**Crystals of space group C2/m and their volume per atom, longitudinal speed of sound and minimum optical phonon frequency**

I calculated the volume per atom, longitudinal speed of sound and minimum optical phonon frequency of 15 crystals of space group C2/m with MACE-MPA-0, running MACE 0.3.16, and set out the values in the table below.

| crystal | volume per atom (Å³) | longitudinal speed of sound (km/s) | min. optical phonon at Γ (cm⁻¹) |
|---|---|---|---|
| ZrWSn2S8 | 23.284 | 3.90 | 22.74 |
| Hf5InN6 | 11.862 | 5.47 | 55.30 |
| BaSrCuO3 | 16.224 | 5.11 | 69.73 |
| Ti2W3Si4 | 14.486 | 5.64 | 74.43 |
| TiTaAl2 | 16.314 | 5.80 | 80.92 |
| Sc2AlIn2N5 | 11.550 | 7.40 | 95.06 |
| AlGaCu2O4 | 10.895 | 6.50 | 103.42 |
| Mo6C5 | 11.445 | 6.91 | 105.07 |
| CoCu5 | 11.828 | 4.88 | 110.91 |
| Zr2Ti3N5 | 10.746 | 8.15 | 114.22 |
| Fe7Co | 11.834 | 6.63 | 117.00 |
| Co7Cu | 11.047 | 5.93 | 130.47 |
| MoP2 | 14.808 | 6.95 | 143.25 |
| Ti2VCrC4 | 9.189 | 9.87 | 154.77 |
| Ti5CN4 | 9.621 | 9.86 | 176.27 |

The volume per atom ranges from 9.189 Å³ for Ti2VCrC4 to 23.284 Å³ for ZrWSn2S8. Looking down the table, I see that the crystals with a larger volume per atom mostly show a lower longitudinal speed of sound. Consider TiTaAl2 and CoCu5. The volume per atom is 16.314 Å³ for TiTaAl2 and 11.828 Å³ for CoCu5, so TiTaAl2 has the larger volume per atom. Its longitudinal speed of sound, however, is higher: 5.80 km/s, as against 4.88 km/s. I find another exception in MoP2 and Co7Cu. With a volume per atom of 14.808 Å³, MoP2 exceeds Co7Cu (11.047 Å³), but the longitudinal speed of sound of MoP2, 6.95 km/s, is higher than the 5.93 km/s found for Co7Cu. Averaged over the 3 crystals that contain carbon, the volume per atom is 10.085 Å³. For the remaining crystals the mean is 13.740 Å³.